For 13 point defects in crystals that contain arsenic we calculated the change in volume per atom and distance to the site's neighbours with GFN1-xTB, using tblite. The results are collected in the table below.

| crystal | crystal structure | defect | change in volume (%) | mean distance to neighbours (Å) |
|---|---|---|---|---|
| Ga5As2P3 | R3m | Pb-doped, cell of 30 atoms | 2.54 | 2.7726 |
| AlAs | wurtzite | 5.56% Pb | 2.22 | 2.7988 |
| Ga2In3As4P | R3m | Pb-doped, cell of 30 atoms | 1.53 | 2.6953 |
| In3AsP2 | Pmm2 | Sb-doped, cell of 24 atoms | 1.48 | 2.7825 |
| AlGa5As6 | Cm | 20% Sn | 1.20 | 2.7143 |
| Al3As2P | Imm2 | Ge-doped, cell of 30 atoms | 1.17 | 2.5858 |
| Ga2InAs2P | P3m1 | 5.56% S | 0.41 | 2.5596 |
| GaAl3As4 | P-43m | In-doped, cell of 32 atoms | 0.27 | 2.6641 |
| Al5Ga3AsP7 | R3m | Zn-doped, cell of 48 atoms | 0.25 | 2.5288 |
| Al2AsP | Cm | Ga-doped, −3.6% biaxial strain in the (11-20) plane, cell of 36 atoms | 0.21 | 2.4371 |
| AlGa3As2P2 | Pm | 8.33% Si, +1.6% biaxial strain in the (001) plane | 0.01 | 2.3162 |
| GaAlAs2 | C2 | 11.1% Zn | -0.03 | 2.5510 |
| BAs | P6_3/mmc | C-doped, cell of 48 atoms | -0.88 | 1.5441 |

Sorting by change in volume per atom and by distance to the site's neighbours gives broadly similar orders, since crystals with a larger change in volume per atom tend to have a larger distance to the site's neighbours. A counterexample: Ga-doped Al2AsP (change in volume per atom 0.21 %, distance to the site's neighbours 2.4371 Å) and GaAlAs2 with 11.1% Zn (change in volume per atom -0.03 %, distance to the site's neighbours 2.5510 Å). The change in volume per atom of Ga-doped Al2AsP is larger, yet its distance to the site's neighbours is smaller. Of the crystals listed, Pb-doped Ga5As2P3 has the largest change in volume per atom (2.54 %) and C-doped BAs has the smallest change in volume per atom (-0.88 %).